**Table of volume per atom and formation energy for crystals that contain nitrogen**

The table below lists the volume per atom and formation energy of 7 crystals that contain nitrogen, calculated with MACE-MPA-0 in MACE 0.3.16. The mean atomic mass is not a calculated result but follows directly from the chemical formula.

```
crystal     structure  volume per atom (Å³)  mean atomic mass (u)  formation energy (eV/atom)
Ag4BN2Cl       P4/mmm                 16.44                 63.22                      0.1105
ZnSnN2          P-6m2                 13.12                 53.03                      0.1869
Zr3HfMo2N6      P-3m1                 11.74                 60.68                     -0.9881
YAl2N3           Immm                 10.84                 30.82                     -1.1518
Sc3Al2BN6        C2/m                 10.80                 23.64                     -1.2230
TiWCN             R3m                  9.96                 64.43                     -0.7695
TiAlN2           Pmmn                  9.12                 25.72                     -1.4259
```

There is a general tendency for the formation energy to be higher when the volume per atom is larger. Against this tendency, the formation energy of YAl2N3 is lower than that of TiWCN, -1.1518 eV/atom as opposed to -0.7695 eV/atom, even though YAl2N3 has the larger volume per atom of the two (10.84 Å³ as opposed to 9.96 Å³). Values of the volume per atom extend from 16.44 Å³ in the case of Ag4BN2Cl to 9.12 Å³ in the case of TiAlN2. Separating the 3 crystals that contain aluminium from the rest gives mean volume per atom values of 10.25 Å³ and 12.82 Å³ respectively.